For 13 crystals that contain germanium I calculated densities of states near the Fermi level with RPBE. The runs were done in SIESTA, and the results are in the table. Structures were not relaxed at this level but taken from a PBE relaxation. Unlike the other columns, mean atomic mass follows from the formula and was not calculated.

```
crystal,DOS within 0.2 eV of the Fermi level (states/eV per atom),mean atomic mass (u)
NiPtGe2 (Pmn2_1),0.33,99.76
NiPtGe2 (Pmc2_1),0.28,99.76
NiPd2PtGe4 (Pm),0.33,94.64
Co2AuPdGe4 (Pm),0.45,88.97
Co2PdPtGe4 (Pm),0.35,88.74
ScTaGe4 (F222),0.34,86.07
NiPdGe (P4/nmm),0.18,79.25
HfTiSi2Ge2 (C2),0.35,71.30
Co3PtSi3Ge (R3),0.46,66.10
CoGe (C2/m),0.58,65.78
CoNiSiGe (P2_1/m),0.38,54.59
Cu2GeSnO6 (R3),0.58,41.44
FeNiGe2O6 (R-3),0.68,35.58
```

Density of states near the Fermi level ranges from 0.18 states/eV per atom for NiPdGe to 0.68 states/eV per atom for FeNiGe2O6. Sorting by density of states near the Fermi level roughly reverses the order by mean atomic mass, with a higher density of states near the Fermi level usually meaning a lower mean atomic mass. Compare Co2AuPdGe4 with NiPdGe: density of states near the Fermi level 0.45 states/eV per atom against 0.18 states/eV per atom, so Co2AuPdGe4 has the higher density of states near the Fermi level. Its mean atomic mass, 88.97 u, is still higher than the 79.25 u of NiPdGe.